Shear modulus, bulk modulus and volume per atom of crystals of space group P-62m

We calculated the shear modulus, bulk modulus and volume per atom of 13 crystals of space group P-62m with PET-OMat-S, using UPET 0.3.1. The results are listed below. The mean atomic mass is not a calculated result. It follows directly from the formula.

| crystal | shear modulus (GPa) | bulk modulus (GPa) | volume per atom (Å³) | mean atomic mass (u) |
|---|---|---|---|---|
| HfTiTe2 | 61.6 | 95.5 | 22.646 | 120.4 |
| LiMg2 | 14.1 | 27.8 | 21.524 | 18.5 |
| Zr6SiSnB | 64.1 | 116.7 | 19.782 | 78.3 |
| GaPd2 | 41.4 | 143.3 | 15.098 | 94.2 |
| CaLiP | 38.4 | 49.4 | 19.470 | 26.0 |
| PdRuSi | 52.8 | 200.5 | 14.164 | 78.5 |
| PdWGe | 72.3 | 198.4 | 15.463 | 121.0 |
| LaCdIr | 29.1 | 88.8 | 23.417 | 147.8 |
| V3As2Se3 | 23.1 | 67.5 | 17.789 | 67.4 |
| Ta6Si2Ge | 84.3 | 198.5 | 16.730 | 134.9 |
| AlRu3W3Si2 | 91.3 | 236.3 | 14.447 | 104.2 |
| Nb3Co3SiGe2 | 86.2 | 188.2 | 14.104 | 69.9 |
| LaNiAg | 23.1 | 70.9 | 21.055 | 101.8 |

- The volume per atom ranges from 14.104 Å³ for Nb3Co3SiGe2 to 23.417 Å³ for LaCdIr.
- Compared pair by pair, the crystal whose bulk modulus is higher usually has the smaller volume per atom.
- HfTiTe2 and CaLiP run counter to this tendency. The bulk modulus of HfTiTe2 (95.5 GPa) exceeds that of CaLiP (49.4 GPa), whereas the volume per atom of HfTiTe2 (22.646 Å³) is larger than that of CaLiP (19.470 Å³).
- Zr6SiSnB is another exception: it has the higher bulk modulus (116.7 GPa against 67.5 GPa for V3As2Se3), yet its volume per atom is larger (19.782 Å³ against 17.789 Å³).
- Averaged over the 3 crystals that contain palladium, the volume per atom is 14.908 Å³. For the rest it is 19.096 Å³.